The table lists the maximum atomic spin moment and distance to the site's neighbours of 9 point defects in crystals that contain oxygen, calculated with PBE in the unnamed code.

```
crystal    crystal structure                      defect  max. spin moment of an atom (μB)  mean distance to neighbours (Å)
VO2                 P4_2/mnm  Zr-doped, cell of 24 atoms                             0.906                            2.085
TiO2                P4_2/mnm   P-doped, cell of 24 atoms                             0.384                            2.426
Mg2Zn3O5                Imm2  Ag-doped, cell of 30 atoms                             0.279                            2.232
Sc3GaO6                  R-3  Cd-doped, cell of 40 atoms                             0.092                            2.251
V2In2S3O3                 C2                    16.7% Cl                             1.485                            2.835
MgZn3O4                   Cm  Cu-doped, cell of 32 atoms                             0.566                            2.010
TaNbO5                P2_1/m   P-doped, cell of 28 atoms                             0.402                            2.370
TiTaO4                I4_1md  Mn-doped, cell of 36 atoms                             3.934                            2.134
Si2GeO6                   C2                      25% Ga                             0.184                            1.846
```

The distance to the site's neighbours does not follow the maximum atomic spin moment in any clear way here. Mn-doped TiTaO4 has the largest maximum atomic spin moment in the table, 3.934 μB, and Cd-doped Sc3GaO6 has the smallest maximum atomic spin moment, 0.092 μB.